### Poisson's ratio, shear modulus, longitudinal speed of sound and minimum optical phonon frequency of crystals that contain oxygen

Below you'll find the Poisson's ratio, shear modulus, longitudinal speed of sound and minimum optical phonon frequency of 13 crystals that contain oxygen. Everything was calculated in SevenNet 0.13.0 at the SevenNet-l3i5 level.

| crystal | Poisson's ratio | shear modulus (GPa) | longitudinal speed of sound (km/s) | min. optical phonon at Γ (cm⁻¹) |
|---|---|---|---|---|
| Cu3Si4O12 (Im-3) | 0.243 | 139 | 8.99 | 196 |
| BaSr2Hf3O9 (P-3m1) | 0.254 | 95 | 6.15 | -97 |
| ScNbO4 (Cmmm) | 0.309 | 81 | 8.05 | -141 |
| Y2ScAlO6 (P-6m2) | 0.311 | 70 | 7.59 | 99 |
| ZnGa2O4 (spinel) | 0.315 | 71 | 6.68 | 115 |
| MgCdO2 (P4/nmm) | 0.316 | 57 | 5.98 | 76 |
| YAlGa2O6 (R3) | 0.320 | 67 | 6.85 | 152 |
| MgZnIn4O8 (F-43m) | 0.320 | 56 | 5.91 | 78 |
| LaScTiAlO6 (R3) | 0.323 | 65 | 6.99 | 115 |
| Sr2AgAuO4 (C2/m) | 0.325 | 29 | 4.05 | 66 |
| ZnSnO3 (Cm) | 0.368 | 27 | 4.68 | 65 |
| In2TeO2 (I4/mmm) | 0.395 | 16 | 3.56 | -59 |
| ZrTi2NbO8 (C222) | 0.409 | 31 | 6.88 | 61 |

The range of Poisson's ratio runs from 0.243 for Cu3Si4O12 up to 0.409 for ZrTi2NbO8. Poisson's ratio and shear modulus mostly pull in opposite directions in this table. ZrTi2NbO8 and ZnSnO3 don't follow the trend. The Poisson's ratio of ZrTi2NbO8 is 0.409, that of ZnSnO3 0.368, yet ZrTi2NbO8 has the higher shear modulus: 31 GPa against 27 GPa. In this table, a negative phonon frequency is how an imaginary frequency gets written down. If you see one, the structure isn't stable in this form.